Below are calculated values of the volume per atom and density of states near the Fermi level for 8 crystals of space group P-6m2 that contain tellurium. The method is PBE, and the program is Quantum ESPRESSO.

```json
[
  {"crystal": "Fe2TeSe", "volume per atom (Å³)": 17.90, "DOS within 0.2 eV of the Fermi level (states/eV per atom)": 1.041},
  {"crystal": "V2CuAuTe4", "volume per atom (Å³)": 28.04, "DOS within 0.2 eV of the Fermi level (states/eV per atom)": 0.924},
  {"crystal": "Pd2TeSe", "volume per atom (Å³)": 20.60, "DOS within 0.2 eV of the Fermi level (states/eV per atom)": 0.557},
  {"crystal": "Cr2TeSe", "volume per atom (Å³)": 21.35, "DOS within 0.2 eV of the Fermi level (states/eV per atom)": 0.495},
  {"crystal": "Na6GeTe", "volume per atom (Å³)": 29.78, "DOS within 0.2 eV of the Fermi level (states/eV per atom)": 0.249},
  {"crystal": "Na6SiTe", "volume per atom (Å³)": 29.38, "DOS within 0.2 eV of the Fermi level (states/eV per atom)": 0.230},
  {"crystal": "Zn2TeSe", "volume per atom (Å³)": 21.88, "DOS within 0.2 eV of the Fermi level (states/eV per atom)": 0.225},
  {"crystal": "Sn2TeSe", "volume per atom (Å³)": 30.70, "DOS within 0.2 eV of the Fermi level (states/eV per atom)": 0.153}
]
```

The table shows an inverse link. A higher density of states near the Fermi level mostly comes with a smaller volume per atom. V2CuAuTe4 and Cr2TeSe go against this tendency. The density of states near the Fermi level of V2CuAuTe4 is higher, 0.924 states/eV per atom against 0.495 states/eV per atom. Yet its volume per atom is larger, 28.04 Å³ against 21.35 Å³.